**Mercury-doped crystals: density of states near the Fermi level and change in volume per atom**

What follows are the calculated density of states near the Fermi level and change in volume per atom of 7 mercury-doped crystals. The method was r2SCAN, and the program was the unnamed code.

| crystal | crystal structure | defect | DOS within 0.4 eV of the Fermi level (states/eV per atom) | change in volume (%) |
|---|---|---|---|---|
| Ta2GaC | P6_3/mmc | Hg-doped, cell of 32 atoms | 0.3 | 1.30 |
| InPt7 | Fm-3m | Hg-doped, cell of 32 atoms | 1.0 | 0.07 |
| TaAl3 | I4/mmm | Hg-doped, cell of 36 atoms | 0.2 | 1.31 |
| InNi | P6/mmm | Hg-doped, cell of 36 atoms | 0.5 | 0.11 |
| AuPt | WC type | Hg-doped, cell of 36 atoms | 0.5 | 0.35 |
| Al5Mo | R-3c | Hg-doped, cell of 48 atoms | 0.2 | 0.98 |
| SrGa2Au2 | Cmme | Hg-doped, cell of 30 atoms | 0.4 | 1.74 |

Crystals with a larger change in volume per atom tend to have a lower density of states near the Fermi level. Hg-doped SrGa2Au2 and Hg-doped Al5Mo break the pattern. The change in volume per atom of Hg-doped SrGa2Au2, 1.74 %, is larger than the 0.98 % of Hg-doped Al5Mo. Even so, its density of states near the Fermi level is higher: 0.4 states/eV per atom against 0.2 states/eV per atom.